### Minimum direct gaps across a set of crystals of space group P-6m2 that contain nitrogen

Using VASP 6.6.1 at the r2SCAN+rVV10 level, we computed the minimum direct gaps of 7 crystals of space group P-6m2 that contain nitrogen. The table collects these results. Each crystal structure was first relaxed with r2SCAN, and the calculations started from these geometries. The mean atomic mass in the table is not a result of the calculations. It follows from the formula alone.

| crystal | mean atomic mass (u) | minimum direct gap (eV) |
|---|---|---|
| La2HfSe2N2 | 91.8 | 0.25 |
| La2HfS2N2 | 78.3 | 0.42 |
| La2HfN2O2 | 73.8 | 1.77 |
| GaInN2 | 53.1 | 0.55 |
| InAlN2 | 42.5 | 1.75 |
| Sc3GaN4 | 32.6 | 1.74 |
| Sc5Al3N8 | 26.1 | 2.40 |

The minimum direct gap ranges from 0.25 eV for La2HfSe2N2 to 2.40 eV for Sc5Al3N8. In most cases, the crystal with the larger minimum direct gap has the lower mean atomic mass.

La2HfN2O2 and Sc3GaN4 go against this. The minimum direct gap is larger for La2HfN2O2 (1.77 eV) than for Sc3GaN4 (1.74 eV), whereas the mean atomic mass of La2HfN2O2, 73.8 u, is higher than that of Sc3GaN4, 32.6 u. Compare La2HfN2O2 and Sc3GaN4. The minimum direct gap hardly differs (1.77 eV against 1.74 eV), while the mean atomic mass differs clearly (73.8 u against 32.6 u). Averaged over the 3 crystals that contain lanthanum, the minimum direct gap is 0.81 eV. For the remaining crystals the average is 1.61 eV.